The table below lists the densities of 12 crystals of space group Fm-3m, which I calculated with PBE in SIESTA. The mean atomic mass needs no calculation beyond the formula itself.

| crystal | density (g/cm³) | mean atomic mass (u) |
|---|---|---|
| Li3Sb | 3.3 | 35.65 |
| Cs2YInBr6 | 3.8 | 94.90 |
| Cs2YAgBr6 | 4.4 | 94.20 |
| Cs2YCuBr6 | 4.5 | 89.77 |
| La2ScTiO6 | 6.0 | 46.66 |
| La2ScAlO6 | 6.1 | 44.58 |
| Ba2TiSnO6 | 6.4 | 53.72 |
| Sr2HfGeO6 | 6.8 | 52.24 |
| ScTaSn2O6 | 6.8 | 55.93 |
| AlCu3 | 7.3 | 54.41 |
| AlAg3 | 8.4 | 87.65 |
| TaMo3 | 11.9 | 117.20 |

The density and the mean atomic mass do not appear to be related in any clear way here. The density ranges from 3.3 g/cm³ for Li3Sb to 11.9 g/cm³ for TaMo3.